**Table of calculated mean nearest-neighbour distance and lattice parameter c: crystals of space group Pbcn that contain oxygen**

This memo collects calculated mean nearest-neighbour distance and lattice parameter c for 13 crystals of space group Pbcn that contain oxygen. The calculations were run with PBEsol in VASP 6.6.1.

| crystal | mean nearest-neighbour distance (Å) | c (Å) |
|---|---|---|
| WO2 | 1.9934 | 4.7077 |
| TaAlO4 | 1.8908 | 4.7670 |
| GeO2 | 1.8747 | 4.7921 |
| VO2 | 1.8501 | 4.8041 |
| TiO2 | 1.8711 | 4.8859 |
| MgNb2O6 | 1.8912 | 5.0145 |
| NbO2 | 1.9630 | 5.0988 |
| HfO2 | 2.0282 | 5.1879 |
| SnO2 | 2.0429 | 5.2544 |
| Sc2O3 | 2.0623 | 5.4610 |
| PbO2 | 2.1448 | 5.4805 |
| In2O3 | 2.1459 | 5.6152 |
| La2O3 | 2.3690 | 6.1811 |

Of the crystals in the table, La2O3 has the largest mean nearest-neighbour distance, at 2.3690 Å, and VO2 has the smallest, at 1.8501 Å. In most cases, a larger lattice parameter c goes together with a larger mean nearest-neighbour distance. Compare TiO2 and WO2: the lattice parameter c is larger for TiO2 (4.8859 Å as opposed to 4.7077 Å), yet the mean nearest-neighbour distance of TiO2 is smaller, at 1.8711 Å against 1.9934 Å. For GeO2 1.8747 Å, SnO2 2.0429 Å, PbO2 2.1448 Å, where a single element moves down its group, the mean nearest-neighbour distance goes up at each step.